For 9 crystals that contain lead, the band gaps were calculated in GPAW at the LDA level and are listed below. Relaxation of the crystal structures had been carried out with rev-vdW-DF2 beforehand. No calculation is behind the mean atomic mass. It is fixed by the formula.

| crystal | structure | mean atomic mass (u) | band gap (eV) |
|---|---|---|---|
| SnPbSeS | P3m1 | 109 | 0.6 |
| ZnPbNCl | P3m1 | 81 | 1.3 |
| ZnPbO2 | P4mm | 76 | 1.5 |
| CdCu2PbSe4 | P4mm | 95 | 0.0 |
| CdPbPCl | P3m1 | 97 | 0.0 |
| ZnPb2F6 | Immm | 66 | 3.7 |
| SiPb3C2 | P3m1 | 112 | 0.0 |
| ZnPbS2 | P3m1 | 84 | 0.7 |
| Sc4PbTe7 | P-3m1 | 107 | 0.4 |

Band gap and mean atomic mass tend to move in opposite directions here, with some exceptions. Compare SnPbSeS with CdCu2PbSe4. The band gap of SnPbSeS is larger (0.6 eV against 0.0 eV), yet its mean atomic mass (109 u) is higher than that of CdCu2PbSe4 (95 u). As a caveat, a calculation of this type cannot confirm that all of these crystals can be made. Some are known only on paper.